# Crystals of space group P3m1 and their minimum direct gap and elastic constant C13

Calculations with PBE+D3(BJ) in the unnamed plane-wave code provided the minimum direct gap and elastic constant C13 for the 10 crystals of space group P3m1 in the following table.

```
crystal     minimum direct gap (eV)  C13 (GPa)
Mg2BrCl3                        4.6       6.72
Zn2BrCl3                        3.2       7.77
HfSeS                           1.6       8.39
Hf3SeS5                         1.3       8.18
ScInCS                          1.1      36.23
W2Te3Se                         1.0      15.14
Ga3InSe2S2                      0.9      10.52
Zr2Se3S                         0.9       9.84
Ga4TeSe2S                       0.6      11.40
Ga2TeSe                         0.3      12.19
```

At 36.23 GPa, the elastic constant C13 of ScInCS is the highest in the table, while Mg2BrCl3 has the lowest, 6.72 GPa. In general, a higher elastic constant C13 goes with a smaller minimum direct gap in this table, though not in every case. This does not hold for ScInCS and Ga4TeSe2S. The elastic constant C13 of ScInCS is higher (36.23 GPa against 11.40 GPa), while its minimum direct gap is larger (1.1 eV against 0.6 eV).